The table lists the volume per atom, density, minimum direct gap and formation energy of 14 crystals that contain bromine, calculated with PW91 in SIESTA.

| crystal | structure | volume per atom (Å³) | density (g/cm³) | minimum direct gap (eV) | formation energy (eV/atom) |
|---|---|---|---|---|---|
| Li4H3BrO3 | P2_1/m | 12.479 | 1.92 | 4.632 | -1.714 |
| Na3BrCl2 | P-6m2 | 24.524 | 2.48 | 3.991 | -1.979 |
| KAgBr2 | P-3m1 | 30.531 | 4.17 | 2.465 | -1.181 |
| SrHgPBr | Pmm2 | 30.750 | 5.39 | 1.145 | -1.022 |
| KHfPBr2 | P-6m2 | 31.434 | 4.31 | 0.974 | -1.333 |
| Na3CuBr4 | P-43m | 31.553 | 2.97 | 1.925 | -1.445 |
| CaBr2 | Pnnm | 33.492 | 3.30 | 4.556 | -2.304 |
| Cs2Ge2Br3Cl3 | P-4m2 | 33.556 | 3.75 | 0.905 | -1.426 |
| Cd4PTe2Br | Pmm2 | 33.746 | 5.02 | 0.311 | -0.388 |
| Na3LiBr4 | P-43m | 33.833 | 2.43 | 4.409 | -1.686 |
| CsCdBr3 | cubic perovskite | 35.659 | 4.52 | 0.836 | -1.467 |
| CsCaBr3 | cubic perovskite | 38.334 | 3.58 | 4.727 | -2.253 |
| Cs2Sn2Br3Cl3 | P-4m2 | 38.987 | 3.62 | 0.878 | -1.539 |
| Cs2Pb2Br3Cl3 | P-4m2 | 41.019 | 4.15 | 1.990 | -1.612 |

Where the density is higher, the formation energy is usually higher too. The tendency fails for CaBr2 and Li4H3BrO3. Although CaBr2 has the higher density, 3.30 g/cm³ against 1.92 g/cm³, its formation energy of -2.304 eV/atom is lower than the -1.714 eV/atom of Li4H3BrO3. CsCaBr3 is a further exception. Its density is higher than that of Na3LiBr4 (3.58 g/cm³ against 2.43 g/cm³), yet its formation energy is lower than that of Na3LiBr4 (-2.253 eV/atom against -1.686 eV/atom). Of all entries, SrHgPBr reaches the highest density (5.39 g/cm³) and Li4H3BrO3 the lowest (1.92 g/cm³). In the series Cs2Ge2Br3Cl3 3.75 g/cm³, Cs2Sn2Br3Cl3 3.62 g/cm³, Cs2Pb2Br3Cl3 4.15 g/cm³, one element moves down a group, but the density does not change in one direction. Of the crystals listed, 3 contain phosphorus. Their mean density is 4.91 g/cm³, while that of the others is 3.35 g/cm³.